The table lists 17 crystals that contain tin. For each crystal it gives the elastic constant C11 and elastic constant C13. All values were calculated with SevenNet-0 in SevenNet.

```
crystal             C11 (GPa)  C13 (GPa)
BaAl2SnO6 (P4/mmm)      187.1     128.65
HfSnPb2O6 (P4/m)        235.2     109.85
LiSnO3 (P4mm)           185.4      76.54
Zr10Al3Sn3 (P-62m)      147.6      69.77
CoAu5Sn6 (P-3m1)         90.8      67.16
Zn4SnO5 (R3m)           110.4      60.37
GeSnCO (R3m)            162.3      59.07
CaMoSnO6 (P312)         177.8      57.32
BaSnCO (P3m1)           111.3      52.48
Mg2SiSnP4 (I-4)          93.8      51.10
La4InGe4Sn (P4/m)        69.7      49.54
PdRuSn8 (I-4c2)          80.3      45.83
CaAl2SnO6 (R-3)         278.8      43.97
SnPb6Se7 (R-3)           65.0      35.16
Ge11Sn (P3m1)            54.9      33.64
Sn2TeSe (R-3m)           60.0      32.35
ZnSnO2 (P3m1)            81.0       0.85
```

The elastic constant C13 mostly grows with the elastic constant C11. A few crystals may break this pattern. Compare CaAl2SnO6 with CoAu5Sn6. The elastic constant C11 is higher for CaAl2SnO6, at 278.8 GPa against 90.8 GPa. The elastic constant C13 of CaAl2SnO6, 43.97 GPa, is nevertheless lower than that of CoAu5Sn6, 67.16 GPa. The highest elastic constant C13 belongs to BaAl2SnO6, with 128.65 GPa. The lowest belongs to ZnSnO2, with 0.85 GPa.